Debye temperature, mean nearest-neighbour distance, density and bulk modulus of selected crystals of four elements

The table below lists Debye temperature, mean nearest-neighbour distance, density and bulk modulus for 6 crystals of four elements, calculated with vdW-DF3-opt1 in Quantum ESPRESSO.

\begin{tabular}{lrrrrr}
\hline
crystal & structure & elastic Debye temperature (K) & mean nearest-neighbour distance (Å) & density (g/cm³) & bulk modulus (GPa) \\
\hline
SrMg2AsP & P3m1 & 395.42 & 2.727 & 3.40 & 54.70 \\
CaMg2AsP & P3m1 & 440.80 & 2.679 & 2.94 & 57.30 \\
LaMgNO & P4/mmm & 495.08 & 2.338 & 5.27 & 125.91 \\
Ba2TiSnO6 & Fm-3m & 550.70 & 2.165 & 6.66 & 164.35 \\
HfMnIrGe & F-43m & 307.97 & 2.663 & 14.23 & 217.23 \\
TiMnIrGe & F-43m & 418.81 & 2.578 & 11.57 & 237.92 \\
\hline
\end{tabular}

- The Debye temperature of Ba2TiSnO6 is the highest in the set (550.70 K), and that of HfMnIrGe is the lowest (307.97 K).
- Sorting by Debye temperature roughly reverses the order by mean nearest-neighbour distance, with a higher Debye temperature usually meaning a smaller mean nearest-neighbour distance.
- SrMg2AsP goes against this: its Debye temperature is higher than that of HfMnIrGe (395.42 K against 307.97 K), yet its mean nearest-neighbour distance is larger (2.727 Å against 2.663 Å).

Calculations of this kind don't show whether all of these crystals can be made. Some of them exist only on paper.